## Computed change in volume per atom and distance to the site's neighbours for a set of point defects in crystals that contain copper

We calculate the change in volume per atom and distance to the site's neighbours of 10 point defects in crystals that contain copper with r2SCAN, using VASP, and collect the results in the table below.

| crystal | crystal structure | defect | change in volume (%) | mean distance to neighbours (Å) |
|---|---|---|---|---|
| MgCuSb | half-Heusler | 12.5% Ag | −0.2 | 2.680 |
| AlCuTeS | I2_12_12_1 | Si-doped, cell of 32 atoms | 0.2 | 2.492 |
| MgCuO2 | P2_1/m | Ga-doped, cell of 32 atoms | 0.6 | 1.941 |
| Cu3Ag | C2/m | 3.7% Pd | 0.8 | 2.664 |
| TaCu3S4 | P-43m | 12.5% As | 0.9 | 2.447 |
| CuCl | zinc blende | Br-doped, cell of 32 atoms | 1.0 | 2.445 |
| ZnCu2GeS4 | Pmn2_1 | 25% Ga | 1.1 | 2.304 |
| CuBS2 | I-42d | 25% Zn | 1.3 | 2.309 |
| CuAuSn2 | P312 | 16.7% Ag | 1.7 | 2.861 |
| CuAgSn | I4/mmm | 25% Au | 3.7 | 2.877 |

The distance to the site's neighbours and the change in volume per atom show no clear relation in this table. A similar distance to the site's neighbours does not guarantee a similar change in volume per atom: CuAuSn2 with 16.7% Ag and CuAgSn with 25% Au have 2.861 Å and 2.877 Å, but 1.7 % and 3.7 %. CuAgSn with 25% Au has the largest distance to the site's neighbours in the table, 2.877 Å, and Ga-doped MgCuO2 has the smallest, 1.941 Å.